The distance to the site's neighbours and maximum gap near the Fermi level of point defects in crystals that contain germanium

The table lists the distance to the site's neighbours and maximum gap near the Fermi level of 9 point defects in crystals that contain germanium, all calculated with PBE in the unnamed plane-wave code.

```
crystal     crystal structure                      defect  mean distance to neighbours (Å)  max. gap near the Fermi level (eV)
Si7Ge8Sn                   Cm  As-doped, cell of 32 atoms                             2.47                                0.26
Zn2SiGeAs4                I-4  Al-doped, cell of 32 atoms                             2.46                                0.43
CaHgGeSe3                 P-6  In-doped, cell of 36 atoms                             2.53                                0.63
HfGe5N8                    Pm   C-doped, cell of 28 atoms                             1.93                                0.64
GeS                         –             12.5% Sb, sheet                             2.81                                0.85
SiGeSnN4               P2_1/m  Sb-doped, cell of 28 atoms                             2.07                                1.11
Si3Ge3N8                 Imm2  Ga-doped, cell of 28 atoms                             2.03                                2.09
GeSnP4O14                  P1                    12.5% Si                             1.63                                3.86
Si2GeO6                    C2  Ga-doped, cell of 36 atoms                             1.84                                4.21
```

Crystals with a larger distance to the site's neighbours mostly have a smaller maximum gap near the Fermi level. GeS with 12.5% Sb and Al-doped Zn2SiGeAs4 go against the tendency. With 2.81 Å against 2.46 Å, the distance to the site's neighbours of GeS with 12.5% Sb is larger, while its maximum gap near the Fermi level, 0.85 eV, is larger than that of Al-doped Zn2SiGeAs4, 0.43 eV.

Another exception: Sb-doped SiGeSnN4 has a larger distance to the site's neighbours than C-doped HfGe5N8 (2.07 Å against 1.93 Å), yet its maximum gap near the Fermi level is larger, 1.11 eV compared with 0.64 eV. The distance to the site's neighbours ranges from 1.63 Å for GeSnP4O14 with 12.5% Si to 2.81 Å for GeS with 12.5% Sb.